## Degree of spin polarisation near the Fermi level, maximum atomic spin moment and density of states near the Fermi level for crystals of space group C2/m

For 6 crystals of space group C2/m, the degree of spin polarisation near the Fermi level, maximum atomic spin moment and density of states near the Fermi level were calculated in the unnamed code at the r2SCAN level and are listed in the table. The crystal structures were relaxed beforehand with PBEsol.

```
crystal	degree of spin polarisation (%)	max. spin moment of an atom (μB)	DOS within 0.2 eV of the Fermi level (states/eV per atom)
Mn3As2	10.62	3.3	0.6
CoPt2Rh	33.17	2.2	0.9
Hf3CrN4	3.41	1.8	0.4
CoNi2Rh	65.21	2.0	0.9
CoRh	49.27	2.1	0.8
CoPd2Rh	60.83	2.3	0.9
```

There is a general tendency for the degree of spin polarisation near the Fermi level to be higher in crystals where the density of states near the Fermi level is higher. CoPt2Rh and CoRh break the pattern. CoPt2Rh has the higher density of states near the Fermi level, 0.9 states/eV per atom to 0.8 states/eV per atom, but its degree of spin polarisation near the Fermi level is lower, 33.17 % to 49.27 %.